Computed maximum shift of a host atom, defect formation energy and outward shift of the neighbours of point defects in crystals that contain silicon

This table holds calculated values, not measured ones: the maximum shift of a host atom, defect formation energy and outward shift of the neighbours of 13 point defects in crystals that contain silicon, obtained with PET-OMAD-S+D3(BJ) in UPET 0.3.1.

| crystal | crystal structure | defect | max. shift of a host atom (Å) | defect formation energy (eV) | mean outward shift of neighbours (Å) |
|---|---|---|---|---|---|
| SiC | zinc blende | Si vacancy, cell of 53 atoms | 0.127 | 8.00 | 0.1 |
| Si4GeC5 | R3m | Si-on-C antisite (site 3 of 5), cell of 40 atoms | 0.343 | 3.76 | 0.2 |
| Si5SnC6 | P3m1 | C vacancy (site 4 of 6), cell of 47 atoms | 0.087 | 3.04 | 0.1 |
| HfPtSi | half-Heusler | Pt vacancy, cell of 23 atoms | 0.301 | 2.89 | −0.1 |
| Si3Ge3N8 | R-3m | Ge-on-Si antisite (6-fold site), cell of 28 atoms | 0.065 | 2.56 | 0.1 |
| RuSi | P2_13 | Si vacancy, cell of 31 atoms | 0.092 | 2.00 | 0.0 |
| Si7SnC8 | Cm | C vacancy (site 8 of 8), cell of 31 atoms | 0.340 | 1.91 | 0.0 |
| IrSi | P2_13 | Ir-on-Si antisite, cell of 32 atoms | 0.184 | 1.34 | 0.0 |
| SiO2 | P1 | O vacancy (site 6 of 8), cell of 23 atoms | 0.289 | 1.07 | −0.2 |
| MoSi2 | P6_222 | Si vacancy, cell of 26 atoms | 0.151 | 0.80 | 0.0 |
| W2MoSi6 | C222 | W-on-Mo antisite, cell of 36 atoms | 0.008 | 0.58 | 0.0 |
| Si3Ge4Sn3 | R3m | Ge-on-Sn antisite (next to 1 Ge and 3 Si), cell of 30 atoms | 0.139 | −0.18 | −0.1 |
| ZrSi3Ge2N8 | Cc | Si-on-Ge antisite (site 1 of 2), cell of 28 atoms | 0.099 | −2.19 | −0.1 |

Of all the crystals here, the Si-on-C antisite in Si4GeC5 has the largest maximum shift of a host atom (0.343 Å), while the W-on-Mo antisite in W2MoSi6 has the smallest (0.008 Å). As far as this table goes, the maximum shift of a host atom does not follow the defect formation energy in any recognisable way.